# Computed density of states near the Fermi level and Fermi velocity for crystals that contain oxygen

Here are the calculated density of states near the Fermi level and Fermi velocity of 11 crystals that contain oxygen. Method: PBE, run in GPAW. Geometries were taken from an earlier relaxation with PBEsol. Unlike the other columns, the mean atomic mass follows directly from the formula.

| crystal | structure | mean atomic mass (u) | DOS within 0.2 eV of the Fermi level (states/eV per atom) | mean Fermi velocity (×10⁵ m/s) |
|---|---|---|---|---|
| Zr2NO | R-3m | 53.1 | 0.4 | 7.1 |
| MgCoO2 | R-3m | 28.8 | 0.6 | 1.3 |
| BC2O | Pmm2 | 12.7 | 0.2 | 6.3 |
| SrFeO2 | P4/mmm | 43.9 | 0.5 | 3.5 |
| CuO | P4_2/mmc | 39.8 | 0.5 | 3.0 |
| NaMoO2 | R-3m | 37.7 | 0.3 | 6.2 |
| CO2 | fluorite | 14.7 | 0.6 | 4.1 |
| CsGaTeO | Pmm2 | 86.6 | 0.2 | 9.1 |
| InAuO2 | P3m1 | 85.9 | 0.4 | 2.7 |
| CoNiO2 | R-3m | 37.4 | 0.6 | 1.5 |
| Fe2TeO | R-3m | 63.8 | 0.7 | 2.8 |

In Fermi velocity, MgCoO2 sits at the bottom with 1.3 ×10⁵ m/s. CsGaTeO sits at the top with 9.1 ×10⁵ m/s. Where the density of states near the Fermi level is higher, the Fermi velocity is usually lower.

Compare CO2 and InAuO2. CO2 has a higher density of states near the Fermi level (0.6 states/eV per atom, against 0.4 states/eV per atom for InAuO2), but a higher Fermi velocity (4.1 ×10⁵ m/s, against 2.7 ×10⁵ m/s). Fe2TeO and MgCoO2 break the trend too. The density of states near the Fermi level is 0.7 states/eV per atom for Fe2TeO and 0.6 states/eV per atom for MgCoO2, so it is higher for Fe2TeO. The Fermi velocity is 2.8 ×10⁵ m/s for Fe2TeO and 1.3 ×10⁵ m/s for MgCoO2, so Fe2TeO's Fermi velocity is higher.